Computed band gaps of crystals that contain aluminium

Below are band gaps of 10 crystals that contain aluminium, calculated with r2SCANh using VASP 6.6.1. Before these calculations, all structures had been relaxed with r2SCAN. Mean atomic masses come straight from the formulas, not from the calculations.

| crystal | mean atomic mass (u) | band gap (eV) |
|---|---|---|
| ScAl2N3 (Immm) | 23.5 | 2.507 |
| GaAlN2 (I-42d) | 31.2 | 4.148 |
| AlGa4InN6 (P3m1) | 42.1 | 1.929 |
| AlGa4InSb6 (P3m1) | 95.9 | 0.599 |
| GaAlP2 (I-42d) | 39.7 | 2.387 |
| AlN (wurtzite) | 20.5 | 5.646 |
| AlCuS2 (P6_3/mmc) | 38.7 | 2.398 |
| AlGaIn2As4 (R3m) | 78.3 | 0.875 |
| GaAlN2 (P3m1) | 31.2 | 3.813 |
| Y2Al3B3N8 (Pm) | 25.2 | 2.484 |

At the top of the range in band gap stands AlN with 5.646 eV. At the bottom stands AlGa4InSb6 with 0.599 eV. As a rule, the entries with a higher mean atomic mass are those with a smaller band gap. GaAlN2 (I-42d) and ScAl2N3 go against this: GaAlN2 (I-42d) has the higher mean atomic mass of the two (31.2 u against 23.5 u), yet its band gap is larger, 4.148 eV against 2.507 eV. For the 3 entries that contain indium, the mean band gap comes to 1.134 eV, while the rest come to 3.340 eV.